Crystals that contain molybdenum compared by Fermi velocity and density of states near the Fermi level

The table lists the Fermi velocity and density of states near the Fermi level of 10 crystals that contain molybdenum, calculated with PW91 in GPAW. The structures were relaxed beforehand with PBE. The column for mean atomic mass is derived from the formula alone.

| crystal | structure | mean Fermi velocity (×10⁵ m/s) | mean atomic mass (u) | DOS within 0.2 eV of the Fermi level (states/eV per atom) |
|---|---|---|---|---|
| TaMoN | R3m | 3.81 | 97 | 0.6 |
| NbMoN2 | R-3m | 5.29 | 54 | 0.7 |
| TiMoN | R3m | 3.62 | 53 | 0.6 |
| VMoN2 | P-3m1 | 4.71 | 44 | 0.5 |
| MnMo | R-3m | 3.89 | 75 | 1.2 |
| WMoN | R3m | 3.87 | 98 | 0.6 |
| ReMo | R-3m | 6.33 | 141 | 0.9 |
| NbW2Mo | Pmmm | 7.46 | 139 | 0.4 |
| TiMoN2 | P-3m1 | 3.54 | 43 | 0.3 |
| Ta2Mo | Fmmm | 5.47 | 153 | 0.9 |

The highest Fermi velocity belongs to NbW2Mo, the lowest to TiMoN2. The Fermi velocity tends to be higher where the mean atomic mass is higher. Compare TaMoN and VMoN2: the mean atomic mass is 97 u against 44 u, the Fermi velocity 3.81 ×10⁵ m/s against 4.71 ×10⁵ m/s, so TaMoN combines a higher mean atomic mass with a Fermi velocity that is lower. The tendency also fails for WMoN and NbMoN2. Although the mean atomic mass of WMoN is higher (98 u against 54 u), its Fermi velocity is lower (3.87 ×10⁵ m/s against 5.29 ×10⁵ m/s for NbMoN2). The Fermi velocity averages 4.14 ×10⁵ m/s over the 6 crystals that contain nitrogen and 5.79 ×10⁵ m/s over all others.